### Sheets that contain selenium and their electron affinity and minimum direct gap

We calculated the electron affinity and minimum direct gap of 8 sheets that contain selenium with r2SCAN+D4 in VASP 6.6.1. The results are collected in the table below. Before these calculations, the structures had been relaxed with r2SCAN+D3(BJ), which is a different method.

```
crystal,form,electron affinity (eV),minimum direct gap (eV)
BiSbTe2Se,single layer,4.345,1.27
In4Se3S,2 layers,4.382,1.63
Sb2Se3,2 layers,4.855,0.51
Bi2TeSe2,2 layers,4.731,1.10
BiSbTeSe2,2 layers,4.699,0.92
TeSeO6,2 layers,6.543,3.24
Sb4Te3Se3,2 layers,4.520,0.55
GaSe,3 layers,3.696,1.84
```

TeSeO6 has the largest electron affinity, 6.543 eV. GaSe has the smallest, 3.696 eV. The minimum direct gap does not follow the electron affinity in any clear way for these crystals.